Calculated elastic constant C11, longitudinal speed of sound and shear modulus of crystals that contain mercury

This table holds calculated elastic constant C11, longitudinal speed of sound and shear modulus for 16 crystals that contain mercury. The calculations were done in LAMMPS at the Stillinger-Weber level. The mean atomic mass is given by the formula of each crystal and was not computed.

```
crystal              C11 (GPa)  longitudinal speed of sound (km/s)  shear modulus (GPa)  mean atomic mass (u)
ZnHg2Te3 (I-4m2)         72.33                               3.006                 15.8                141.56
HgCdTe2 (P6_3mc)         66.60                               3.059                 17.1                142.05
Cd3Hg3Te5Se (P3m1)       69.67                               3.125                 18.1                138.00
Zn3Hg3Te5S (P3m1)        66.67                               3.170                 16.2                122.33
Zn3Hg3Te5Se (P3m1)       72.68                               3.200                 17.4                126.24
Hg5TeS4 (I-4m2)          86.79                               3.353                 20.1                125.88
Hg3SeS2 (R3)             93.76                               3.411                 22.2                124.14
Cd5HgTe4Se2 (P3m1)       75.52                               3.446                 21.1                119.25
HgCdSe2 (R3m)            88.22                               3.491                 24.6                117.74
Zn4Hg4Te5S3 (P3m1)       86.74                               3.573                 19.1                112.38
Cd3HgSe4 (P-43m)         82.73                               3.760                 27.8                106.71
Zn2Hg2TeSe2S (P3m1)     102.14                               3.819                 24.3                106.19
Cd5HgSeS5 (P31m)        111.87                               4.470                 36.6                 83.49
Zn5HgSe2S4 (P3m1)       119.95                               4.814                 29.2                 67.81
Zn2CdHgS4 (R3m)         134.54                               4.842                 32.4                 71.50
Zn7HgTe2S6 (P3m1)       175.38                               5.405                 34.6                 69.11
```

On the whole, a higher longitudinal speed of sound goes together with a higher elastic constant C11 in this table. Compare Cd3HgSe4 with Hg3SeS2. The longitudinal speed of sound of Cd3HgSe4 is higher (3.760 km/s against 3.411 km/s), while its elastic constant C11 is lower (82.73 GPa against 93.76 GPa), contrary to the tendency. The mean elastic constant C11 is 108.65 GPa for the 9 crystals that contain sulfur and 75.39 GPa for all others. Of the crystals in the table, Zn7HgTe2S6 has the highest elastic constant C11 (175.38 GPa) and HgCdTe2 the lowest (66.60 GPa).